### Results: maximum atomic spin moment, substitution energy and density of states near the Fermi level of manganese-doped crystals

This section reports the maximum atomic spin moment, substitution energy and density of states near the Fermi level of 13 manganese-doped crystals. The values were calculated with the unnamed code, using PBEsol.

| crystal | crystal structure | defect | max. spin moment of an atom (μB) | substitution energy (eV) | DOS within 0.4 eV of the Fermi level (states/eV per atom) |
|---|---|---|---|---|---|
| TiNbCN | R3m | Mn-doped, cell of 28 atoms | 0.798 | 3.371 | 0.396 |
| Hf4TiC5 | R-3m | Mn-doped, cell of 30 atoms | 2.265 | 3.592 | 0.190 |
| FeGe | P2_13 | Mn-doped, cell of 32 atoms | 2.056 | 0.023 | 0.816 |
| FeCoPt2 | P4/mmm | Mn-doped, cell of 32 atoms | 3.330 | −0.133 | 0.891 |
| CoRh | Amm2 | Mn-doped, −1.2% biaxial strain in the (10-10) plane, cell of 32 atoms | 1.900 | −0.019 | 1.296 |
| TiS | WC type | Mn-doped, cell of 36 atoms | 2.905 | 2.540 | 0.362 |
| CoMo3B3 | Cmcm | Mn-doped, cell of 42 atoms | 0.645 | 0.466 | 0.504 |
| ThWB4 | Cmmm | Mn-doped, cell of 24 atoms | 0.749 | 0.176 | 0.365 |
| FeCo3Ni3Pt | P-4m2 | Mn-doped, cell of 32 atoms | 2.934 | −0.051 | 1.111 |
| Ti2O3 | R-3c | Mn-doped, cell of 40 atoms | 3.705 | 2.895 | 0.493 |
| Co3Mo | P6_3/mmc | Mn-doped, cell of 24 atoms | 1.819 | 0.869 | 1.074 |
| TiAlCu2 | Heusler | Mn-doped, cell of 32 atoms | 3.542 | 1.210 | 0.425 |
| ReW6 | C2/m | Mn-doped, cell of 28 atoms | 2.450 | 0.066 | 0.601 |

When the crystals are compared in pairs, the one with the higher substitution energy usually has the lower density of states near the Fermi level. Compare Mn-doped Ti2O3 and Mn-doped ThWB4: the substitution energy is higher for Mn-doped Ti2O3 (2.895 eV against 0.176 eV), whereas the density of states near the Fermi level of Mn-doped Ti2O3 is higher (0.493 states/eV per atom against 0.365 states/eV per atom). This does not follow the tendency. The substitution energies range from −0.133 eV for Mn-doped FeCoPt2 to 3.592 eV for Mn-doped Hf4TiC5. Energies are given for neutral defects, with the pure elements as reference for the exchanged atoms.